The table lists 14 crystals that contain selenium with their bulk modulus and elastic constant C44. I calculated all values with SevenNet-0+D3(BJ) in SevenNet.

| crystal | structure | bulk modulus (GPa) | C44 (GPa) |
|---|---|---|---|
| Al2SeS | R3m | 20.3 | 5.4 |
| Ga4TeSe3 | P3m1 | 28.7 | 8.6 |
| InSe | P6_3/mmc | 33.0 | 3.1 |
| ZrSe2 | CdI2 type | 34.0 | 10.3 |
| K3NaSe2O8 | P-3m1 | 34.0 | 15.5 |
| ZrHfSe4 | I-4m2 | 40.1 | 15.0 |
| ZrSeS | P3m1 | 41.2 | 12.4 |
| Hf3Se2S4 | P-3m1 | 42.6 | 13.9 |
| Sb2Se3 | R-3m | 43.5 | 16.3 |
| Bi2TeSe | P3m1 | 44.8 | 19.4 |
| MoTeSe | P-6m2 | 62.5 | 8.1 |
| WMoTe2Se2 | P-6m2 | 63.1 | 9.5 |
| Al2GaInSe6 | R3 | 77.7 | 15.0 |
| ZrHf3Se8 | P-42m | 105.6 | 6.9 |

The bulk modulus is highest for ZrHf3Se8 and lowest for Al2SeS, at 105.6 GPa and 20.3 GPa respectively. The bulk modulus does not follow the elastic constant C44 in any clear way here.